Band gap, static permittivity and electronic permittivity of crystals that contain zinc

The band gap, static permittivity and electronic permittivity of 6 crystals that contain zinc were calculated with the unnamed plane-wave code at the PBE level and are collected in the table.

| crystal | band gap (eV) | static relative permittivity | electronic relative permittivity |
|---|---|---|---|
| ZnAl2Se4 (I-4) | 2.150 | 9 | 6.3 |
| LiZnPS4 (I-4) | 2.685 | 8 | 4.8 |
| Mg2Zn4Se5S (P3m1) | 1.480 | 9 | 6.1 |
| ZnSiN2 (Pna2_1) | 3.202 | 10 | 5.2 |
| Zn2SiGeN4 (Pc) | 2.438 | 11 | 5.6 |
| ZnF2 (rutile) | 3.522 | 9 | 2.6 |

At the top end, ZnF2 reaches a band gap of 3.522 eV, and at the bottom end Mg2Zn4Se5S has 1.480 eV. On the whole, the band gap is smaller where the electronic permittivity is higher. Compare ZnAl2Se4 and Mg2Zn4Se5S: 6.3 against 6.1 for the electronic permittivity, but 2.150 eV against 1.480 eV for the band gap, so the band gap of ZnAl2Se4 is larger despite its higher electronic permittivity. With PBE, band gaps are typically smaller than those measured.